## Computed lattice parameter b, lattice parameter a, effective hole mass and density of crystals of space group P2/m

This table gives computed lattice parameter b, lattice parameter a, effective hole mass and density for 6 crystals of space group P2/m. The calculations used rev-vdW-DF2 as implemented in CP2K.

```
crystal     b (Å)  a (Å)  hole mass (mₑ)  density (g/cm³)
Sc4Te3Se3  3.9930   6.92            0.29              4.9
ZrPtSe2S2  3.6997   6.03            0.51              6.3
HfPtSe2S2  3.6757   6.01            0.52              7.5
ZrPtS4     3.6190   5.73            0.55              5.7
HfPtS4     3.5979   5.70            0.57              6.9
TiPtS4     3.4926   5.58            0.50              5.4
```

The effective hole mass spans from 0.29 mₑ for Sc4Te3Se3 to 0.57 mₑ for HfPtS4. Crystals with a higher density tend to have a larger effective hole mass. The trend is not strict. ZrPtSe2S2 and ZrPtS4 form an exception. ZrPtSe2S2 leads in density, with 6.3 g/cm³ against 5.7 g/cm³. Its effective hole mass is smaller nonetheless, with 0.51 mₑ against 0.55 mₑ. The mean effective hole mass is 0.44 mₑ over the 3 crystals that contain selenium. It is 0.54 mₑ over the remaining crystals. The effective hole mass increases monotonically in TiPtS4 0.50 mₑ, ZrPtS4 0.55 mₑ, HfPtS4 0.57 mₑ, where one element goes down its group.